The table below lists the band gap and effective hole mass of 7 crystals that contain scandium, which I calculated with r2SCAN in VASP. Before these calculations, the structures had been relaxed with another method, namely PBEsol. The mean atomic mass in the table is not a result of the calculations. It follows directly from the formula.

| crystal | band gap (eV) | hole mass (mₑ) | mean atomic mass (u) |
|---|---|---|---|
| ScN (P6_3/mmc) | 0.770 | 0.3 | 29.5 |
| YScAlN3 (Imm2) | 0.976 | 0.4 | 33.8 |
| ScAlN2 (P2/m) | 1.074 | 0.5 | 25.0 |
| CaSc2Ge2 (P4mm) | 0.374 | 0.5 | 55.0 |
| ScTaPb2O6 (Amm2) | 3.193 | 0.6 | 73.6 |
| La2ScGaO6 (P4/mmm) | 3.377 | 0.8 | 48.8 |
| LaScO3 (Pnma) | 4.567 | 1.6 | 46.4 |

If I compare two crystals from the table, the one with the larger band gap more often than not has the larger effective hole mass. Not every pair fits. For YScAlN3 and CaSc2Ge2 the band gap is 0.976 eV and 0.374 eV, the effective hole mass 0.4 mₑ and 0.5 mₑ, so YScAlN3 has the smaller effective hole mass in spite of its larger band gap. I find the largest band gap for LaScO3, at 4.567 eV, and the smallest for CaSc2Ge2, at 0.374 eV.